## Computed values for point defects in crystals that contain oxygen: maximum gap near the Fermi level and change in volume per atom

The table lists the maximum gap near the Fermi level and change in volume per atom of 11 point defects in crystals that contain oxygen, calculated with PBEsol in the unnamed code.

| crystal | crystal structure | defect | max. gap near the Fermi level (eV) | change in volume (%) |
|---|---|---|---|---|
| ZrO2 | rutile | F-doped, cell of 24 atoms | 3.7 | 1.121 |
| AlBiO3 | R3c | 12.5% Sb | 2.7 | 0.261 |
| Ba3Nb2O8 | R-3m | Sn-doped, cell of 26 atoms | 3.7 | 0.376 |
| K2Ag2SiGeO6 | C2 | Zn-doped, cell of 36 atoms | 1.1 | -0.854 |
| Ta2NiO6 | P4_2/mnm | Cu-doped, cell of 36 atoms | 0.4 | 0.368 |
| BaZrO3 | P6_3/mmc | N-doped, cell of 30 atoms | 1.8 | -0.076 |
| SiO2 | Ibam | Ag-doped, cell of 54 atoms | 4.0 | 1.361 |
| SrTiO3 | P4/mmm | 16.7% V, +1.5% biaxial strain in the (001) plane | 1.3 | -0.581 |
| WO3 | P4/nmm | Si-doped, cell of 32 atoms | 0.9 | -3.712 |
| ScAlGa2O6 | R3 | Sn-doped, cell of 40 atoms | 3.2 | 4.279 |
| La2Ti2O7 | Fd-3m | V-doped, cell of 44 atoms | 2.1 | -0.322 |

The change in volume per atom mostly follows the maximum gap near the Fermi level: crystals with a larger maximum gap near the Fermi level generally show a larger change in volume per atom. Compare SrTiO3 with 16.7% V with Cu-doped Ta2NiO6: the maximum gap near the Fermi level is larger for SrTiO3 with 16.7% V (1.3 eV) than for Cu-doped Ta2NiO6 (0.4 eV), while the change in volume per atom of SrTiO3 with 16.7% V (-0.581 %) is smaller than that of Cu-doped Ta2NiO6 (0.368 %). This is an exception to the tendency. No crystal in the table has a change in volume per atom above that of Sn-doped ScAlGa2O6, which is 4.279 %, and none has one below that of Si-doped WO3, which is -3.712 %.